Calculated mean nearest-neighbour distance, density and formation energy of crystals that contain hafnium

We calculate the mean nearest-neighbour distance, density and formation energy of 12 crystals that contain hafnium. We use PBEsol and run the calculations in Quantum ESPRESSO 7.5. The table below shows the results.

| crystal | structure | mean nearest-neighbour distance (Å) | density (g/cm³) | formation energy (eV/atom) |
|---|---|---|---|---|
| HfRuN2 | P-6m2 | 2.1966 | 11.99 | -0.345 |
| Hf4Ni4SiPb3 | P-43m | 2.5732 | 12.06 | -0.459 |
| Hf3Ti2Ge3 | P6_3/mcm | 2.6820 | 10.25 | -0.829 |
| HfTiNbN3 | P3m1 | 2.1640 | 9.60 | -1.702 |
| ZrHfTi4N6 | C2/m | 2.1196 | 7.44 | -1.919 |
| HfMoO5 | Cm | 1.8730 | 5.99 | -2.552 |
| ZrHfSn2O6 | R3m | 2.0594 | 7.03 | -2.556 |
| HfTa3O8 | Cmmm | 2.1375 | 11.54 | -2.695 |
| HfZnO3 | R-3c | 1.9486 | 8.27 | -2.702 |
| ZrHf2TiO8 | Pmm2 | 2.0214 | 8.12 | -3.408 |
| Hf3TiO8 | I-42m | 1.9738 | 9.16 | -3.504 |
| ZrHf3O8 | Amm2 | 2.0678 | 9.54 | -3.599 |

HfMoO5 shows the lowest density, 5.99 g/cm³. Hf4Ni4SiPb3 shows the highest, 12.06 g/cm³. As a rule, a larger mean nearest-neighbour distance comes with a higher density. The rule is a tendency, not a law.

An exception is ZrHfTi4N6 against Hf3TiO8: ZrHfTi4N6 has the larger mean nearest-neighbour distance of the two (2.1196 Å against 1.9738 Å), yet its density of 7.44 g/cm³ is lower than that of Hf3TiO8 (9.16 g/cm³). Group the crystals. Those that contain zirconium (4 of them) average 8.03 g/cm³ in density. The remaining ones average 9.86 g/cm³. ZrHfTi4N6 and HfTa3O8 match closely in mean nearest-neighbour distance, at 2.1196 Å and 2.1375 Å. In density they differ clearly, with 7.44 g/cm³ and 11.54 g/cm³.